### Crystals that contain oxygen: band gaps

We calculated the band gaps of 8 crystals that contain oxygen. The method was PBEsol, and the program was CP2K. The crystal structures were relaxed beforehand with r2SCAN. The mean atomic mass in the table comes from the formula alone. No calculation was needed for it.

| crystal | structure | band gap (eV) | mean atomic mass (u) |
|---|---|---|---|
| LiNb2AlO6 | Pmm2 | 0.000 | 31.6 |
| W3MoO12 | Cm | 1.070 | 52.5 |
| ZrTiO4 | Pmmm | 1.899 | 33.8 |
| LuScO3 | R-3c | 2.883 | 53.6 |
| Ca3HfGeO7 | I4mm | 2.888 | 40.3 |
| KNaTeO3 | P3 | 3.377 | 39.6 |
| Y2O3 | Pbcn | 4.228 | 45.2 |
| GeC3O8 | C2 | 4.367 | 19.7 |

The band gap of GeC3O8 is the largest in this set, at 4.367 eV. At the other end, LiNb2AlO6 has a band gap of 0.000 eV. Band gap and mean atomic mass show no clear relation in this table.